## Density and volume per atom of crystals that contain selenium

For 9 crystals that contain selenium, the density and volume per atom were calculated with PBEsol using CP2K, and the results are given below. Unlike the other columns, the mean atomic mass follows directly from each formula.

```
crystal,structure,mean atomic mass (u),density (g/cm³),volume per atom (Å³)
Pb2TeSeO6,Pm,72,7.14,16.68
Cr3Ag2TeSe4S2,P3,73,6.57,18.53
SnSe2,P6_222,92,3.63,42.21
TaCu3TeSe3,R3m,92,6.63,23.04
GeSb2Te2Se2,R-3m,104,6.42,26.93
SnPb2Se3,P-3m1,128,7.45,28.60
Lu4TiSe4O4,C2/m,87,8.09,17.80
RbLuSe2,R-3m,105,6.02,28.86
Hf3Nb2Se10,I4/mmm,101,7.57,22.10
```

The mean atomic mass and the volume per atom tend to rise together: a higher mean atomic mass usually goes with a larger volume per atom. The tendency does not hold for GeSb2Te2Se2 and SnSe2. Although the mean atomic mass of GeSb2Te2Se2, 104 u, is higher than that of SnSe2, 92 u, its volume per atom of 26.93 Å³ is smaller than the 42.21 Å³ of SnSe2. The volume per atom is largest for SnSe2 (42.21 Å³) and smallest for Pb2TeSeO6 (16.68 Å³).

Whether each of these crystals can be made is not shown by such calculations. Some exist only on paper.